For 9 crystals that contain boron we calculated the minimum direct gaps with HSE06@PBE in GPAW. The values are set out in the following table. Structural relaxation was carried out separately, with r2SCAN+rVV10, prior to these calculations. Unlike the other columns, the mean atomic mass is fixed by the formula and not calculated.

```
crystal,mean atomic mass (u),minimum direct gap (eV)
Al3B4N7 (Cm),16,4.651
BN (P-6m2),12,5.855
GaBAsP (R3m),47,2.009
Al3B5P2N6 (P3m1),18,0.556
GaBN2 (Aem2),27,4.556
GaBN2 (P-62m),27,3.636
B2Se3 (R-3c),52,1.781
AlBN2 (Pmm2),16,4.279
B2O3 (R-3c),14,6.901
```

The data suggest that the mean atomic mass is generally lower for crystals with a larger minimum direct gap. Compare GaBAsP with Al3B5P2N6: minimum direct gap 2.009 eV against 0.556 eV, mean atomic mass 47 u against 18 u. Here the larger minimum direct gap comes with a higher mean atomic mass, contrary to the tendency. At the top of the range for minimum direct gap is B2O3, with 6.901 eV. At the bottom is Al3B5P2N6, with 0.556 eV.